Films that contain iodine and their band gap, electron affinity, mean nearest-neighbour distance and ionisation energy

Each row is one of 14 films that contain iodine, and the columns give its band gap, electron affinity, mean nearest-neighbour distance and ionisation energy as calculated with r2SCAN using VASP.

```
crystal        crystal structure                    film  band gap (eV)  electron affinity (eV)  mean nearest-neighbour distance (Å)  ionisation energy (eV)
NaIO4(001)                I4_1/a                   5.9 Å           3.13                     5.5                                 1.88                     8.7
Cd2PI(11-20)                P3m1                   4.3 Å           2.54                     3.3                                 2.55                     5.8
Cu2HgI4(101)               I-42m                  10.8 Å           1.24                     4.1                                 2.58                     5.4
CsICl2(10-10)               R-3m                   3.6 Å           3.24                     3.6                                 2.75                     6.9
Rb2PtI6(111)               Fm-3m                  12.9 Å           0.87                     4.8                                 2.96                     5.7
Cs2PdI6(100)              I4/mmm                   4.6 Å           1.13                     4.9                                 2.97                     6.0
Cs2SnI6(111)               Fm-3m                  13.3 Å           0.72                     5.2                                 3.15                     5.9
CsI3(001)                   Pnma                   5.2 Å           2.35                     3.9                                 3.16                     6.3
KI(001)                        –   8 Å, K at the surface           4.46                     1.5                                 3.44                     5.9
CsBaI3(010)                 Pnma                   5.2 Å           4.72                     1.9                                 3.45                     6.6
Rb2ICl(110)               P4/mmm                   8.8 Å           4.30                     1.2                                 3.47                     5.5
TlI(110)               CsCl type                  14.9 Å           2.16                     3.6                                 3.58                     5.7
RbI(001)                       –  8 Å, Rb at the surface           4.51                     1.3                                 3.63                     5.8
CsI(001)               rock salt                   7.8 Å           4.60                     1.1                                 3.84                     5.7
```

CsBaI3(010) has the largest band gap, 4.72 eV, and Cs2SnI6(111) the smallest, 0.72 eV. Where the electron affinity is larger, the band gap is usually smaller. One pair that goes against it is NaIO4(001) (electron affinity 5.5 eV, band gap 3.13 eV) and Cu2HgI4(101) (electron affinity 4.1 eV, band gap 1.24 eV). NaIO4(001) has the larger electron affinity, yet its band gap is larger.